Here we have 14 films with (010) faces, and for each of them the electron affinity, ionisation energy and minimum direct gap as calculated with PBE0@PBE. The calculations were run in GPAW. For the structures themselves we relied on a previous relaxation with PBE.

```
crystal          crystal structure    film  electron affinity (eV)  ionisation energy (eV)  minimum direct gap (eV)
GeSnO4(010)                 P2_1/c   7.0 Å                    5.87                    9.74                    3.971
Zn2CdSe3(010)                 Imm2  12.5 Å                    3.87                    6.75                    2.880
AlGa2P3(010)                  Imm2  17.5 Å                    3.76                    6.28                    3.154
Na2Bi2TeS3(010)                 Cm   6.3 Å                    3.64                    5.45                    1.811
Zn2SeS(010)                 Pmc2_1   6.8 Å                    3.23                    6.79                    3.556
BaGa2As2(010)               P2_1/c  15.2 Å                    3.09                    4.76                    1.886
AlGaInP3(010)                   Cm   4.0 Å                    2.99                    6.52                    3.588
Mg2CdO3(010)                  Immm   4.5 Å                    2.79                    6.64                    3.849
Li3Zn2SbO6(010)               C2/m  13.7 Å                    2.66                    7.45                    4.799
BaSeS(010)                      Cc   9.9 Å                    2.44                    5.39                    2.952
SiCO4(010)                      Cc   7.8 Å                    1.81                   10.34                    8.538
Sr2HfO4(010)                  Pbam  10.3 Å                    0.95                    6.00                    5.063
LaYO3(010)                  P2_1/m   3.8 Å                    0.93                    6.24                    5.521
SrMgF4(010)                 Cmc2_1  22.1 Å                    0.93                   10.16                    9.238
```

There is an inverse tendency here: a larger electron affinity usually comes with a smaller minimum direct gap. One exception is GeSnO4(010) compared with BaGa2As2(010). Although the electron affinity of GeSnO4(010) is larger, at 5.87 eV against 3.09 eV, its minimum direct gap of 3.971 eV is larger than the 1.886 eV of BaGa2As2(010). AlGaInP3(010) and BaSeS(010) also fail to follow the pattern. The values 2.99 eV and 2.44 eV give AlGaInP3(010) the larger electron affinity, but AlGaInP3(010) reaches a minimum direct gap of 3.588 eV, which is larger than the 2.952 eV of BaSeS(010).